I calculated the density and lattice parameter a of 19 crystals with the diamond structure with RPBE in VASP and list the results in the table below.

```
crystal,density (g/cm³),a (Å)
Cd,4.41,6.9704
As,4.20,6.1864
Pb,7.49,7.1647
Te,4.40,7.2776
B,2.12,4.0762
Cu,5.21,5.4516
In,4.71,6.8691
Ti,3.21,5.8272
Hg,7.25,7.1644
Si,2.25,5.4974
Ta,10.28,6.1614
Ru,8.12,5.4894
Sb,4.56,7.0772
Mo,6.76,5.7332
Mg,0.96,6.9626
Ni,5.66,5.1633
C,3.46,3.5882
Nb,5.87,5.9466
Rh,7.94,5.5627
```

No consistent trend links the density to the lattice parameter a among these crystals. The lattice parameter a ranges from 3.5882 Å for C to 7.2776 Å for Te.